All values in the table were calculated with PBE+D3(BJ) using GPAW. They cover the gap between filled and empty levels and outward shift of the neighbours of 8 point defects in crystals that contain tellurium.

| crystal | crystal structure | defect | gap between filled and empty levels (eV) | mean outward shift of neighbours (Å) |
|---|---|---|---|---|
| Bi3Te2Se | P3m1 | Se vacancy (site 2 of 2), cell of 35 atoms | 0.153 | -0.197 |
| Ga4Te2SeS | P3m1 | Se vacancy (site 1 of 2), cell of 47 atoms | 0.129 | -0.397 |
| InTe | R3m | In vacancy (site 1 of 2), +1.2% biaxial strain in the (0001) plane, cell of 27 atoms | 0.000 | -0.735 |
| Ga4TeSe2S | P3m1 | Ga-on-S antisite, cell of 32 atoms | 0.000 | 0.078 |
| GaInTe2 | P-6m2 | Ga vacancy, cell of 31 atoms | 0.000 | -0.517 |
| Ga2TeSe | R3m | Ga vacancy (next to 1 Ga and 3 Te), cell of 27 atoms | 0.000 | -0.670 |
| W2Mo2TeSe7 | P3m1 | Se-on-Mo antisite (next to 6 Se), cell of 36 atoms | 0.000 | 0.151 |
| MoTeS | P3m1 | S-on-Te antisite (site 4 of 4), cell of 36 atoms | 0.000 | -0.072 |

The outward shift of the neighbours ranges from -0.735 Å for the In vacancy in InTe to 0.151 Å for the Se-on-Mo antisite in W2Mo2TeSe7. Gap between filled and empty levels and outward shift of the neighbours show no consistent trend with respect to each other here.